**Crystals that contain selenium, computed Poisson's ratio, maximum zone-centre phonon frequency without LO shift and elastic constant C44**

The table holds calculated Poisson's ratio, maximum zone-centre phonon frequency without LO shift and elastic constant C44 of 15 crystals that contain selenium. Method: MACE-MPA-0. Program: MACE.

| crystal | structure | Poisson's ratio | max. phonon at Γ, no LO shift (cm⁻¹) | C44 (GPa) |
|---|---|---|---|---|
| MgGeSeC | R3m | 0.3904 | 604 | 2.6 |
| ZnAlSeN | R3m | 0.3286 | 549 | 34.9 |
| In3AgSe2N2 | P-4m2 | 0.3609 | 469 | 21.2 |
| BeCd4Se5 | I-4 | 0.3345 | 420 | 23.6 |
| Zn2SeO | P-4m2 | 0.3438 | 381 | 34.9 |
| Ga3CuP2Se2 | P-4m2 | 0.2951 | 338 | 40.3 |
| Mg6ZnSe7 | R-3m | 0.2483 | 329 | 36.0 |
| Zn5CdSeS5 | P3m1 | 0.3128 | 313 | 22.2 |
| Zn8Se3S5 | P3m1 | 0.3014 | 308 | 24.9 |
| Al3GaSe6 | R3 | 0.3297 | 292 | 19.4 |
| MgCdSeS | P3m1 | 0.3497 | 278 | 14.1 |
| MgPbSe2 | R-3m | 0.2802 | 213 | 34.4 |
| Pt2SeO | P4/mmm | 0.4529 | 212 | 3.1 |
| MnZnSe2 | P-6m2 | 0.3849 | 204 | 20.5 |
| Zn2TeSe | R3m | 0.3029 | 192 | 19.5 |

Where the elastic constant C44 is higher, the Poisson's ratio is mostly lower. Compare Zn2SeO and Zn2TeSe. For Zn2SeO, the elastic constant C44 is 34.9 GPa, for Zn2TeSe it is 19.5 GPa. So the elastic constant C44 of Zn2SeO is higher. But the Poisson's ratio of Zn2SeO, 0.3438, is higher than that of Zn2TeSe, 0.3029. A further exception follows. In3AgSe2N2 has a higher elastic constant C44 than Al3GaSe6 (21.2 GPa against 19.4 GPa). Its Poisson's ratio is higher (0.3609 against 0.3297).